## Results for crystals that contain oxygen: volume per atom, density, formation energy and minimum optical phonon frequency

Below are volume per atom, density, formation energy and minimum optical phonon frequency of 16 crystals that contain oxygen. All values come from MACE-MPA-0 calculations run in MACE.

| crystal | structure | volume per atom (Å³) | density (g/cm³) | formation energy (eV/atom) | min. optical phonon at Γ (cm⁻¹) |
|---|---|---|---|---|---|
| Ca8Sb4H2O | I4/mmm | 24.4 | 3.746 | -1.260 | 39 |
| BaMgSO | R3m | 20.3 | 4.280 | -1.916 | 65 |
| K3LiO2 | Pn-3m | 20.2 | 2.136 | -1.075 | -231 |
| TiSi2GeO8 | P3m1 | 19.9 | 2.117 | -2.654 | -179 |
| KHf2BiO6 | I-42m | 13.8 | 8.450 | -2.808 | -123 |
| Cu4Hg2GeSnO8 | Amm2 | 13.8 | 7.356 | -0.843 | -56 |
| Mg2ZrSnO6 | Fm-3m | 13.5 | 4.361 | -2.130 | -295 |
| TiNbPb2O6 | P4/mmm | 13.3 | 8.136 | -2.265 | -72 |
| La2BeSnO6 | R-3 | 12.1 | 6.907 | -2.778 | -136 |
| MgTaNbO6 | P-42_1m | 11.8 | 6.142 | -2.914 | -70 |
| Zr3NbO8 | P-4m2 | 11.5 | 5.946 | -3.234 | -66 |
| LuAlO3 | R3m | 11.4 | 7.296 | -3.449 | 166 |
| Mg2Ga3InO8 | R-3m | 11.4 | 5.225 | -2.199 | 101 |
| Lu2AlGaO6 | C2/m | 11.2 | 8.047 | -3.092 | -138 |
| Zr3GeO8 | I4/mmm | 11.0 | 5.991 | -2.869 | -376 |
| TiAl2BiO6 | R32 | 10.4 | 6.515 | -2.487 | -245 |

The minimum optical phonon frequency is highest for LuAlO3 and lowest for Zr3GeO8, at 166 cm⁻¹ and -376 cm⁻¹. The volume per atom and the minimum optical phonon frequency show no clear relation in this table. Imaginary frequencies appear in the table as negative values, and their presence means the structure is not stable in this form.